For 10 crystals that contain germanium, the band gaps were calculated with LAK. The calculations were run in VASP, and the results are collected in the table. All structures had been relaxed beforehand, with PBEsol. No calculation is needed for the mean atomic mass, which is given by the formula.

| crystal | structure | band gap (eV) | mean atomic mass (u) |
|---|---|---|---|
| Sc2SiGeO7 | Cm | 5.27 | 27.5 |
| SiGeN2O | Cc | 4.61 | 28.9 |
| MgGeO3 | C2/c | 3.59 | 29.0 |
| GeSn3O8 | C2/m | 1.93 | 46.4 |
| ZrSi5Ge5C | Cm | 0.26 | 50.6 |
| ZnGeN2 | R3m | 0.00 | 41.5 |
| CdGeAs4P2 | P-6m2 | 0.00 | 68.3 |
| SiGe2Pb | P3m1 | 0.00 | 95.1 |
| PtIrSiGe | Pmn2_1 | 0.00 | 122.0 |
| HfTiSiGe | Pmmm | 0.00 | 81.8 |

The mean band gap is 3.85 eV for the 4 crystals that contain oxygen and 0.04 eV for all others. When the crystals are compared by band gap, those with the larger values are mostly found to have a lower mean atomic mass. ZrSi5Ge5C and ZnGeN2 go against this. Although the band gap of ZrSi5Ge5C (0.26 eV) is larger than that of ZnGeN2 (0.00 eV), a higher mean atomic mass is obtained for ZrSi5Ge5C: 50.6 u against 41.5 u.